Computed density, minimum direct gap and mean nearest-neighbour distance of crystals of space group Pmm2

The density, minimum direct gap and mean nearest-neighbour distance shown here were obtained from r2SCAN+D3(BJ) calculations in GPAW 26.7.0 for 9 crystals of space group Pmm2.

| crystal | density (g/cm³) | minimum direct gap (eV) | mean nearest-neighbour distance (Å) |
|---|---|---|---|
| AlB3N4 | 2.3 | 3.4 | 1.4942 |
| Ca3AsP | 2.4 | 1.7 | 2.8889 |
| AlB3PN3 | 2.4 | 1.9 | 1.5413 |
| Ca3SbP | 2.7 | 0.8 | 2.9175 |
| Al4As3P | 3.4 | 1.8 | 2.4095 |
| Ca3BiP | 3.4 | 0.3 | 2.9274 |
| AlInAsP | 4.3 | 1.7 | 2.4451 |
| AlGaSbAs | 4.8 | 0.8 | 2.5168 |
| AlIn3Sb4 | 5.4 | 0.6 | 2.7384 |

I found that a larger minimum direct gap usually went together with a smaller mean nearest-neighbour distance. Ca3AsP and AlGaSbAs went against this. With 1.7 eV, Ca3AsP had a larger minimum direct gap than AlGaSbAs, which had 0.8 eV. Even so, the mean nearest-neighbour distance of Ca3AsP, 2.8889 Å, was larger than that of AlGaSbAs, 2.5168 Å. The mean nearest-neighbour distance increased steadily along the series Ca3AsP 2.8889 Å, Ca3SbP 2.9175 Å, Ca3BiP 2.9274 Å, in which one element moved down its group.